Calculations with WC in Quantum ESPRESSO 7.5 provided the density of states near the Fermi level and Fermi velocity for the 8 crystals with the Heusler structure in the following table. All calculations use structures relaxed beforehand with r2SCAN. The column of mean atomic mass derives from the chemical formula rather than from the calculations.

```
crystal  DOS within 0.2 eV of the Fermi level (states/eV per atom)  mean atomic mass (u)  mean Fermi velocity (×10⁵ m/s)
FeCo2Pb                                                       1.30                  95.2                            1.79
TiNbRu2                                                       1.07                  85.7                            3.04
TiAlNi2                                                       0.86                  48.1                            3.08
ZnFeCo2                                                       0.77                  59.8                            2.58
InFeCo2                                                       0.39                  72.1                            5.12
CuAu2Sn                                                       0.27                 144.0                            8.97
GaFeCo2                                                       0.27                  60.9                            6.23
Cu2AgSn                                                       0.22                  88.4                           11.99
```

Crystals with a higher density of states near the Fermi level mostly have a lower Fermi velocity. This does not hold for TiNbRu2 and ZnFeCo2. The density of states near the Fermi level of TiNbRu2 is higher (1.07 states/eV per atom against 0.77 states/eV per atom), while its Fermi velocity is higher (3.04 ×10⁵ m/s against 2.58 ×10⁵ m/s). At 1.30 states/eV per atom, the density of states near the Fermi level of FeCo2Pb is the highest in the table, while Cu2AgSn has the lowest, 0.22 states/eV per atom.